### Table of electron affinity and band gap for films that contain silicon

The table lists the electron affinity and band gap of 16 films that contain silicon, calculated with PBE in CP2K 2026.2. All structures had been relaxed with PBEsol prior to the calculations reported here.

```
crystal,crystal structure,film,electron affinity (eV),band gap (eV)
NaSi2N3(110),Cmc2_1,14.3 Å,1.187,3.231
Mg2Si(111),antifluorite,14.6 Å,2.522,0.735
HfSiC2(11-20),R3m,9.9 Å,2.903,0.806
CaMgSi(010),–,"9 Å, Mg at the surface",3.118,0.314
SiGe(110),zinc blende,"7.9 Å, H-capped",3.292,1.368
SiGe5(010),Imm2,"6.0 Å, H-capped",3.440,1.333
Si5Ge(11-20),P3m1,"7.8 Å, H-capped",3.442,1.268
ZnSiN2(100),Pna2_1,10.5 Å,3.458,2.172
Si3Ge(110),Pmn2_1,"10.4 Å, H-capped",3.538,1.388
SiGeSn(100),Ima2,"8.2 Å, H-capped",3.560,0.958
HfSiO4(110),I4_1/amd,4.7 Å,3.872,4.006
ZrSiO4(110),F-43m,5.8 Å,4.192,1.094
SiS2(110),I-42d,13.6 Å,4.280,2.454
TiSiC2(10-10),P6_3mc,11.2 Å,4.379,0.542
Si2GeC(100),Pmn2_1,9.7 Å,4.629,0.352
SnSiO4(010),Cmmm,12.9 Å,5.661,1.563
```

Of all entries, the largest electron affinity belongs to SnSiO4(010) (5.661 eV) and the smallest electron affinity to NaSi2N3(110) (1.187 eV). The table shows no clear relation between the electron affinity and the band gap. The mean electron affinity is 4.575 eV for the 3 crystals that contain oxygen and 3.365 eV for all other crystals in the table.